**Minimum optical phonon frequency and density of crystals of four elements**

The table holds calculated minimum optical phonon frequency and density. It covers 9 crystals of four elements. The calculations used PET-OMat-S+D3(BJ) in UPET.

| crystal | structure | min. optical phonon at Γ (cm⁻¹) | density (g/cm³) |
|---|---|---|---|
| Sc2GaIn2N5 | R3m | 74.91 | 6.6 |
| NaLaMg4Sb4 | P2/m | 59.52 | 4.4 |
| CuBiSeO | P4/nmm | 57.27 | 9.0 |
| GaIn4AsP4 | Cm | 47.24 | 4.8 |
| BiSb3Te4Se2 | Cm | 42.23 | 6.8 |
| K2Ag2TeSe | P4mm | 34.18 | 5.1 |
| CsRbPb2Cl6 | Pmn2_1 | 20.51 | 4.4 |
| CdAu2SnS4 | I-42m | −36.27 | 6.5 |
| NbBiSe2S2 | Pm | −54.96 | 5.9 |

The minimum optical phonon frequency ranges from −54.96 cm⁻¹ for NbBiSe2S2 to 74.91 cm⁻¹ for Sc2GaIn2N5. In this table the minimum optical phonon frequency and the density show no clear relation.

Read the negative entries as imaginary frequencies. They show that the structure is not stable in this form.